This data set holds 12 crystals that contain silicon with their effective electron mass and band gap, all calculated with r2SCAN+D3(BJ) using VASP 6.6.1.

```
crystal     structure  electron mass (mₑ)  band gap (eV)
SiTeS            Ima2                0.52          1.299
SiSnSe3S         P3m1                0.36          0.664
K2ZnSiH8         P3m1                0.88          2.688
AlSiPS           P3m1                0.52          1.242
SiS2         P4_2/nmc                0.39          1.941
ZnSi2H6        P2_1/c                0.50          2.795
Si2GeO6          C222                0.54          5.398
SiGeS4           Pccm                0.84          2.502
SiF4             C2/c                0.62          8.824
SiGeBi2Te6       P31m                0.21          0.786
Si2SnC3          P3m1                0.31          0.995
MgSiAs2         I-42d                0.34          1.477
```

A larger effective electron mass tended to go with a larger band gap in this table. Not every pair followed it. AlSiPS had a larger effective electron mass than SiS2 (0.52 mₑ against 0.39 mₑ), but a band gap of 1.242 eV, which was smaller than the 1.941 eV of SiS2.

SiSnSe3S compared with Si2SnC3 is an exception too. Although the effective electron mass of SiSnSe3S is larger (0.36 mₑ against 0.31 mₑ), its band gap is smaller: 0.664 eV against 0.995 eV. Of all entries, K2ZnSiH8 had the largest effective electron mass, at 0.88 mₑ, and SiGeBi2Te6 the smallest, at 0.21 mₑ.